## Films with (11-20) faces that contain sulfur, calculated ionisation energy and electron affinity

Below are ionisation energy and electron affinity of 7 films with (11-20) faces that contain sulfur. All values were calculated with WC in SIESTA. The input structures are PBE relaxed structures.

```
crystal            crystal structure    film  ionisation energy (eV)  electron affinity (eV)
Sn2Pb3SeS4(11-20)                R3m   8.5 Å                    4.41                     3.3
Ba2ScTaS6(11-20)                 R-3   3.5 Å                    5.25                     5.2
Mg3HgSeS3(11-20)                P3m1  10.3 Å                    5.74                     3.7
BaPbSeS(11-20)                   R3m   9.0 Å                    3.85                     1.9
CaBe2CS(11-20)                  P3m1   6.9 Å                    3.31                     1.4
CdZnS2(11-20)                    R3m   4.0 Å                    6.22                     3.5
InCuSeS(11-20)                  P3m1   6.0 Å                    5.11                     4.6
```

Crystals with a larger electron affinity mostly have a higher ionisation energy, with some exceptions. One exception: the electron affinity of Ba2ScTaS6(11-20) is larger than that of CdZnS2(11-20), 5.2 eV against 3.5 eV, yet its ionisation energy, 5.25 eV, is lower than 6.22 eV. The ionisation energy of CdZnS2(11-20), 6.22 eV, is the highest in the table. That of CaBe2CS(11-20), 3.31 eV, is the lowest.